**Table of effective hole mass, maximum zone-centre phonon frequency without LO shift and band gap for crystals that contain germanium**

For 7 crystals that contain germanium, the table gives the effective hole mass, maximum zone-centre phonon frequency without LO shift and band gap as calculated with PBE+D3(BJ) in the unnamed code.

| crystal | hole mass (mₑ) | max. phonon at Γ, no LO shift (cm⁻¹) | band gap (eV) |
|---|---|---|---|
| GeSiC2 (P-6m2) | 0.5 | 921.1 | 1.3 |
| SiGeN2 (P3m1) | 0.5 | 893.0 | 1.5 |
| GeSnF8 (C2/m) | 3.2 | 757.9 | 3.4 |
| PbGeO3 (Cmcm) | 1.2 | 623.6 | 1.6 |
| SiGeP2 (P3m1) | 0.5 | 522.8 | 1.0 |
| SiGeP2 (Cm) | 0.3 | 489.7 | 0.3 |
| SiGe5AsP5 (Cm) | 0.3 | 473.4 | 0.3 |

On the whole, the band gap is larger where the effective hole mass is larger.